For 14 films that contain silicon, the density of states near the Fermi level and work function were obtained from PBE calculations carried out in VASP, and the results are compiled below.

| crystal | crystal structure | film | DOS within 0.2 eV of the Fermi level (states/eV per atom) | work function (eV) |
|---|---|---|---|---|
| NbReSi4(100) | C2/m | 15.8 Å | 0.39 | 5.08 |
| CoAuSi4(11-20) | R-3m | 7.8 Å | 0.42 | 4.87 |
| W2MoSi6(100) | C2/m | 17.8 Å | 0.25 | 4.74 |
| CoPdSiGe(110) | P4mm | 9.3 Å | 0.65 | 4.72 |
| NiPdSi(10-10) | P-62m | 5.3 Å | 0.43 | 4.66 |
| Si2GeSnC2(100) | I-4m2 | 7.0 Å | 0.25 | 4.54 |
| NbNiSi(110) | half-Heusler | 6.0 Å | 0.59 | 4.50 |
| TiMoSi2(100) | Pmn2_1 | 4.0 Å | 0.88 | 4.42 |
| WSiGe(110) | I4mm | 9.3 Å | 0.62 | 4.37 |
| Ti2SiSn(100) | Pmn2_1 | 5.7 Å | 0.76 | 4.16 |
| HfTaSi(010) | Amm2 | 3.5 Å | 0.98 | 3.84 |
| TiWSi2(010) | P-6m2 | 5.9 Å | 0.91 | 3.79 |
| ZrHfW2Si4(010) | – | 10 Å, Hf at the surface | 0.69 | 3.68 |
| TiNiSi(001) | P4/nmm | 12.4 Å | 0.56 | 3.46 |

A larger work function is generally accompanied by a lower density of states near the Fermi level, although the trend is not strict. An exception is provided by TiMoSi2(100) and TiNiSi(001): TiMoSi2(100) has the larger work function (4.42 eV against 3.46 eV), yet its density of states near the Fermi level is higher (0.88 states/eV per atom against 0.56 states/eV per atom).

A close match in work function between W2MoSi6(100) (4.74 eV) and CoPdSiGe(110) (4.72 eV) is not reflected in the density of states near the Fermi level, which amounts to 0.25 states/eV per atom and 0.65 states/eV per atom, respectively. Averaged over the 4 crystals that contain titanium, the density of states near the Fermi level amounts to 0.78 states/eV per atom. The average over the rest of the table is 0.53 states/eV per atom.